I ran rVV10 calculations in VASP 6.6.1 on 15 crystals of space group Pmc2_1 to get their band gaps. The table gives the results. I did not calculate the mean atomic mass. It comes from the chemical formula alone.

<table>
<tr><th>crystal</th><th>band gap (eV)</th><th>mean atomic mass (u)</th></tr>
<tr><td>Pb2TeSe</td><td>0.460</td><td>155.2</td></tr>
<tr><td>Pb2SO</td><td>0.782</td><td>115.6</td></tr>
<tr><td>GeSnTe2</td><td>0.269</td><td>111.6</td></tr>
<tr><td>SnPbSeS</td><td>0.557</td><td>109.2</td></tr>
<tr><td>GeSnSe2</td><td>0.633</td><td>87.3</td></tr>
<tr><td>Sn2SeS</td><td>0.686</td><td>87.1</td></tr>
<tr><td>TiSnSe4</td><td>0.000</td><td>80.4</td></tr>
<tr><td>Ge2TeS</td><td>0.853</td><td>76.2</td></tr>
<tr><td>GeSnSeS</td><td>0.535</td><td>75.6</td></tr>
<tr><td>ZnSnSeS</td><td>0.000</td><td>73.8</td></tr>
<tr><td>Ge2SeS</td><td>1.108</td><td>64.1</td></tr>
<tr><td>GeSnS2</td><td>1.018</td><td>63.9</td></tr>
<tr><td>WMoO6</td><td>1.440</td><td>47.0</td></tr>
<tr><td>H4SeCN2</td><td>2.618</td><td>15.4</td></tr>
<tr><td>H4CSN2</td><td>3.129</td><td>9.5</td></tr>
</table>

I see the mean atomic mass and the band gap moving in opposite directions in most cases: a crystal with a higher mean atomic mass usually has a smaller band gap. An exception I find is Pb2SO, whose mean atomic mass (115.6 u) is higher than that of ZnSnSeS (73.8 u) while its band gap (0.782 eV) is larger than that of ZnSnSeS (0.000 eV). Mean band gap: 0.462 eV over the 8 crystals that contain tin, 1.484 eV over the rest.